### Crystals of space group Cm, calculated bulk modulus, maximum zone-centre phonon frequency without LO shift, minimum optical phonon frequency and density

The table lists the bulk modulus, maximum zone-centre phonon frequency without LO shift, minimum optical phonon frequency and density of 6 crystals of space group Cm, calculated with PBE in VASP 6.6.1.

```json
[
  {"crystal": "Si5SnC6", "bulk modulus (GPa)": 194, "max. phonon at Γ, no LO shift (cm⁻¹)": 843, "min. optical phonon at Γ (cm⁻¹)": 183.95, "density (g/cm³)": 4.043},
  {"crystal": "ScAl2GaN4", "bulk modulus (GPa)": 168, "max. phonon at Γ, no LO shift (cm⁻¹)": 695, "min. optical phonon at Γ (cm⁻¹)": 172.74, "density (g/cm³)": 3.919},
  {"crystal": "ScAlIn2N4", "bulk modulus (GPa)": 140, "max. phonon at Γ, no LO shift (cm⁻¹)": 621, "min. optical phonon at Γ (cm⁻¹)": 94.23, "density (g/cm³)": 5.207},
  {"crystal": "GaIn4Sb5", "bulk modulus (GPa)": 38, "max. phonon at Γ, no LO shift (cm⁻¹)": 187, "min. optical phonon at Γ (cm⁻¹)": 34.49, "density (g/cm³)": 5.374},
  {"crystal": "MgZnCd2Te4", "bulk modulus (GPa)": 37, "max. phonon at Γ, no LO shift (cm⁻¹)": 243, "min. optical phonon at Γ (cm⁻¹)": 33.50, "density (g/cm³)": 5.026},
  {"crystal": "ZnCdHgTe3", "bulk modulus (GPa)": 37, "max. phonon at Γ, no LO shift (cm⁻¹)": 162, "min. optical phonon at Γ (cm⁻¹)": 27.47, "density (g/cm³)": 6.190}
]
```

Density: maximum 6.190 g/cm³ (ZnCdHgTe3), minimum 3.919 g/cm³ (ScAl2GaN4). The maximum zone-centre phonon frequency without LO shift tends to be lower where the density is higher. This does not hold for Si5SnC6 and ScAl2GaN4. The density of Si5SnC6, 4.043 g/cm³, exceeds the 3.919 g/cm³ of ScAl2GaN4, but the maximum zone-centre phonon frequency without LO shift of Si5SnC6 is higher: 843 cm⁻¹ against 695 cm⁻¹.